Exercise on silicon-doped crystals: change in volume per atom, distance to the site's neighbours and substitution energy

We start from 10 silicon-doped crystals. For each of them the table gives the change in volume per atom, distance to the site's neighbours and substitution energy, calculated at the MACE-MPA-0 level with MACE.

| crystal | crystal structure | defect | change in volume (%) | mean distance to neighbours (Å) | substitution energy (eV) |
|---|---|---|---|---|---|
| InGaZnO4 | R3m | Si-doped, cell of 28 atoms | -1.35 | 1.774 | -1.401 |
| ZrGeO4 | I4_1/a | Si-doped, cell of 24 atoms | -1.34 | 1.682 | -2.997 |
| Al3Ni | Cmmm | Si-doped, cell of 32 atoms | -0.60 | 2.686 | 0.183 |
| AlAgO2 | P6_3/mmc | Si-doped, cell of 32 atoms | -0.58 | 1.849 | 1.122 |
| AlGa | R-3m | Si-doped, cell of 32 atoms | -0.31 | 2.888 | 0.567 |
| Ga2AsP | R3m | Si-doped, cell of 32 atoms | -0.11 | 2.379 | 0.987 |
| Li3P | P6_3/mmc | Si-doped, +2% biaxial strain in the (0001) plane, cell of 72 atoms | 0.28 | 2.703 | 2.270 |
| GaP | wurtzite | Si-doped, cell of 36 atoms | 0.73 | 2.365 | 1.200 |
| GaInN2 | R-3m | Si-doped, cell of 28 atoms | 0.87 | 1.970 | -1.357 |
| YN | P6_3/mmc | Si-doped, cell of 48 atoms | 2.37 | 2.636 | 4.936 |

In most cases, the crystal with the higher substitution energy also has the larger change in volume per atom. Si-doped AlAgO2 and Si-doped GaInN2 go against this. The substitution energy is higher for Si-doped AlAgO2 (1.122 eV) than for Si-doped GaInN2 (-1.357 eV), whereas the change in volume per atom of Si-doped AlAgO2, -0.58 %, is smaller than that of Si-doped GaInN2, 0.87 %. These are neutral defects. The energies assume that atoms are exchanged with the pure elements.